Elastic constant C11, Young's modulus and elastic constant C44 across crystals that contain arsenic

Here we have 11 crystals that contain arsenic, and for each one the table lists the elastic constant C11, Young's modulus and elastic constant C44, which we calculated with PBE+D4 in CP2K.

| crystal | structure | C11 (GPa) | Young's modulus (GPa) | C44 (GPa) |
|---|---|---|---|---|
| Al3BAs4 | P-43m | 129.69 | 126.2 | 64 |
| AlBBiAs | P3m1 | 147.28 | 118.7 | 35 |
| Al3AsP2 | I-4m2 | 154.12 | 116.7 | 60 |
| Al2AsP | R3m | 148.80 | 113.6 | 40 |
| LaAs | rock salt | 170.62 | 109.2 | 30 |
| Al2GaAs3 | P3m1 | 135.66 | 105.0 | 37 |
| Al3SbAs2 | I-4m2 | 122.14 | 92.5 | 47 |
| Al2InAs3 | P3m1 | 118.72 | 89.0 | 30 |
| Al2SbAs | P3m1 | 109.86 | 85.3 | 27 |
| In3AsP2 | I-4m2 | 107.03 | 75.4 | 39 |
| In4SbAsP2 | P-4m2 | 92.31 | 65.3 | 34 |

For elastic constant C11, the two ends are LaAs at 170.62 GPa and In4SbAsP2 at 92.31 GPa. There's a tendency here. Where the elastic constant C11 is higher, the Young's modulus is usually higher as well. Against the trend, LaAs has a higher elastic constant C11 than Al3BAs4, 170.62 GPa against 129.69 GPa, and a Young's modulus that is lower, 109.2 GPa against 126.2 GPa. Averaged over the 3 crystals that contain indium, the elastic constant C11 is 106.02 GPa, while the others come to 139.77 GPa.